## Computed mean nearest-neighbour distance, surface energy and work function of selected films with (100) faces

Listed here are the mean nearest-neighbour distance, surface energy and work function of 16 films with (100) faces, as obtained from PBEsol calculations run in VASP 6.6.1.

```
crystal       crystal structure    film  mean nearest-neighbour distance (Å)  surface energy (J/m²)  work function (eV)
Sn(100)                  I4/mmm   9.9 Å                               3.1840                  0.534                4.25
CeAuSb2(100)             P4/nmm   6.6 Å                               2.9215                  0.979                3.98
LaYSi(100)               I4/mmm   4.4 Å                               2.8972                  0.919                2.74
Y3Ru(100)                  Pnma   3.6 Å                               2.7985                  1.178                2.85
HfSiSe(100)              P4/nmm   5.4 Å                               2.6265                  1.861                4.50
Ta2Se(100)               P4/nmm   6.7 Å                               2.6217                  2.136                4.03
LaTiSi2(100)             Pmn2_1   5.6 Å                               2.6043                  1.251                3.33
Fe2PdPt(100)             I4/mmm   5.7 Å                               2.5955                  2.325                4.91
TiPtSi2(100)             Pmn2_1   6.0 Å                               2.4867                  1.340                4.62
TiNbSi4(100)               Pmma   5.4 Å                               2.4780                  1.804                4.59
Ru2SiGe(100)               P2_1   9.5 Å                               2.4321                  2.065                4.67
Cu3Se2(100)             P-42_1m  12.5 Å                               2.3516                  1.146                5.48
CoNiSi4(100)               Pmmn   5.7 Å                               2.2932                  1.851                4.97
HfTiN(100)                 Cmmm   7.0 Å                               2.0965                  2.292                3.62
IrO2(100)                rutile   4.5 Å                               1.9498                  2.096                6.03
VRuO4(100)                 Cmmm   9.8 Å                               1.8789                  1.090                5.28
```

The largest mean nearest-neighbour distance in the table belongs to Sn(100), at 3.1840 Å. The smallest belongs to VRuO4(100), at 1.8789 Å. On the whole, a larger work function goes together with a smaller mean nearest-neighbour distance in this table. The tendency does not hold for Fe2PdPt(100) and HfTiN(100). With 4.91 eV against 3.62 eV, Fe2PdPt(100) has the larger work function, but with 2.5955 Å against 2.0965 Å, its mean nearest-neighbour distance is larger. Sn(100) and LaTiSi2(100) form a further exception. Of the two, Sn(100) has the larger work function, 4.25 eV versus 3.33 eV for LaTiSi2(100). Its mean nearest-neighbour distance, however, is larger: 3.1840 Å for Sn(100) and 2.6043 Å for LaTiSi2(100).